**Properties of crystals of space group R-3c: maximum lasting d-shell moment and maximum instantaneous d-shell moment**

In the following table, 17 crystals of space group R-3c are compared by their maximum lasting d-shell moment and maximum instantaneous d-shell moment, as calculated with PBEsol+DMFT in w2dynamics. For the relaxation of the structures, which was done first, r2SCAN was used. The DMFT results are for the paramagnetic state at 600 K.

```
crystal,max. lasting moment of a d shell (μB),max. instantaneous moment of a d shell (μB)
LaCuO3,0.103,0.941
Ni2CuSn3,0.060,0.968
Ni3C,0.063,1.050
TiBiO3,0.311,1.281
Ti2O3,0.165,1.330
CaNbO3,0.219,1.496
Co3C,0.493,1.521
Mo2O3,0.000,1.626
Fe2S3,0.318,1.665
TiAl5,0.339,1.698
Al5Mo,0.097,1.727
Fe2Se3,0.576,1.794
V2O3,1.627,2.062
V2Se3,1.307,2.178
LaMnO3,3.854,3.990
LaFeO3,4.638,4.671
Fe2O3,4.714,4.740
```

Across the table, the maximum instantaneous d-shell moment is usually larger where the maximum lasting d-shell moment is larger. Against this tendency, the maximum instantaneous d-shell moment of LaCuO3 is smaller than that of Mo2O3, 0.941 μB as opposed to 1.626 μB, even though LaCuO3 has the larger maximum lasting d-shell moment of the two (0.103 μB as opposed to 0.000 μB).